## Arsenic vacancies: outward shift of the neighbours and maximum shift of a host atom

This data set holds 6 arsenic vacancies with their outward shift of the neighbours and maximum shift of a host atom, all calculated with PET-OMat-S using UPET.

```
crystal    crystal structure                                                defect  mean outward shift of neighbours (Å)  max. shift of a host atom (Å)
AlInAs2                  R3m  As vacancy (next to 1 Al and 3 In), cell of 27 atoms                                 -0.21                           0.45
Al3Ga5As8                 Cm            As vacancy (site 5 of 8), cell of 31 atoms                                 -0.19                           0.59
Ga5As3P2                 R3m            As vacancy (site 2 of 3), cell of 29 atoms                                 -0.17                           0.47
In4As3P                  R3m            As vacancy (site 2 of 3), cell of 31 atoms                                 -0.15                           0.35
Ca2AsCl                 P3m1                          As vacancy, cell of 35 atoms                                  0.00                           0.14
BeSiAs2                I-42d                          As vacancy, cell of 31 atoms                                  0.02                           0.38
```

The largest maximum shift of a host atom in the table belonged to the As vacancy in Al3Ga5As8 (0.59 Å), the smallest to the As vacancy in Ca2AsCl (0.14 Å). In most pairs of crystals, the one with the larger outward shift of the neighbours had the smaller maximum shift of a host atom. An example that did not follow was the As vacancy in Al3Ga5As8 against the As vacancy in AlInAs2. The outward shift of the neighbours was -0.19 Å for the As vacancy in Al3Ga5As8 and -0.21 Å for the As vacancy in AlInAs2, yet the maximum shift of a host atom of the As vacancy in Al3Ga5As8 (0.59 Å) was larger than that of the As vacancy in AlInAs2 (0.45 Å).